Computed density of states near the Fermi level, surface energy and band gap for films that contain scandium

The table brings together 14 films that contain scandium and their density of states near the Fermi level, surface energy and band gap, every figure the result of a calculation with PBE, run in CP2K 2026.2.

| crystal | crystal structure | film | DOS within 0.2 eV of the Fermi level (states/eV per atom) | surface energy (J/m²) | band gap (eV) |
|---|---|---|---|---|---|
| ScP(001) | rock salt | 15.9 Å | 0.114 | 0.8 | 0.000 |
| ScTiCN(11-20) | R3m | 7.8 Å | 0.267 | 2.8 | 0.000 |
| ScSb3Te2Se(11-20) | R3m | 10.4 Å | 0.296 | 0.2 | 0.000 |
| Sc2BC2(110) | I4/mmm | 9.4 Å | 0.312 | 1.2 | 0.000 |
| YSc2N3(10-10) | P-3m1 | 5.6 Å | 0.451 | 2.9 | 0.000 |
| Sc2Ta2GaAs(110) | F222 | 6.8 Å | 0.749 | 1.8 | 0.000 |
| ScTaAl2(100) | Pmn2_1 | 5.7 Å | 0.894 | 1.5 | 0.000 |
| Sc2Al(10-10) | P6_3/mmc | 12.7 Å | 0.998 | 1.4 | 0.000 |
| ScGa(110) | CsCl type | 4.7 Å | 1.046 | 1.2 | 0.000 |
| LaScTe(100) | P4/nmm | 11.1 Å | 1.076 | 0.8 | 0.000 |
| ScAg2(100) | I4/mmm | 5.4 Å | 1.120 | 1.4 | 0.000 |
| ScNb(11-20) | WC type | 9.2 Å | 1.323 | 1.3 | 0.000 |
| ScHf3(0001) | P6_3/mmc | 10.1 Å | 1.345 | 1.7 | 0.000 |
| Sc3Cd(0001) | P6_3/mmc | 13.0 Å | 1.713 | 1.2 | 0.000 |

Plotting the surface energy against the density of states near the Fermi level for these crystals would give a scatter with no clear trend. For surface energy, YSc2N3(10-10) sits at the upper end of the table with 2.9 J/m² and ScSb3Te2Se(11-20) at the lower end with 0.2 J/m².